The table listed the minimum direct gaps of 9 crystals of space group Pmmn that contain oxygen, calculated with r2SCAN in VASP. The crystal structures had been relaxed beforehand with PBEsol. The column of mean atomic masses was obtained from the formulas, not from the calculations.

```
crystal    mean atomic mass (u)  minimum direct gap (eV)
Ca2Mg2OF6                  23.5                      5.3
V2O5                       26.0                      2.4
MgZnO2                     30.4                      3.6
CaZnO2                     34.4                      3.5
Nb2O5                      38.0                      3.3
ZnCdO2                     52.4                      0.5
Mg2Hg2OF6                  52.7                      2.4
ZrHfO4                     55.6                      4.8
NaTa3O8                    57.8                      3.7
```

No clear relation between the mean atomic mass and the minimum direct gap appeared in this table. Ca2Mg2OF6 showed the largest minimum direct gap in the table (5.3 eV), while the smallest minimum direct gap, 0.5 eV, was found for ZnCdO2.